The table lists the elastic constant C11, minimum optical phonon frequency and shear modulus of 10 crystals of three elements, calculated with SevenNet-l3i5 in SevenNet.

| crystal | C11 (GPa) | min. optical phonon at Γ (cm⁻¹) | shear modulus (GPa) |
|---|---|---|---|
| Ta2Mo3C5 (P-6m2) | 469.69 | 70.7 | 156.7 |
| Co3Ni2Ru (P-3m1) | 391.06 | 54.3 | 77.5 |
| TaMoN (P3m1) | 354.16 | 97.6 | 70.8 |
| LaHo3N4 (Pm-3m) | 254.53 | 78.0 | 90.2 |
| Zn5CuO6 (P-4m2) | 188.69 | 60.3 | 30.9 |
| CuPd2Sn3 (R-3c) | 104.64 | 32.7 | 14.0 |
| Cu3AuSn4 (P-3m1) | 90.82 | 47.4 | 18.3 |
| Si3Sn4C (P3m1) | 87.33 | 45.0 | 24.9 |
| LiBSe2 (P3m1) | 71.91 | 81.9 | 13.0 |
| Mg5ZnSe6 (R3) | 71.35 | 57.0 | 17.5 |

At the extremes of shear modulus stand Ta2Mo3C5 with 156.7 GPa and LiBSe2 with 13.0 GPa. The elastic constant C11 mostly rises with the shear modulus: a higher shear modulus tends to come with a higher elastic constant C11. The trend fails for Si3Sn4C against CuPd2Sn3. With the higher shear modulus (24.9 GPa against 14.0 GPa), Si3Sn4C has the lower elastic constant C11 (87.33 GPa against 104.64 GPa). The 3 crystals that contain tin average 19.1 GPa in shear modulus, the others 65.2 GPa.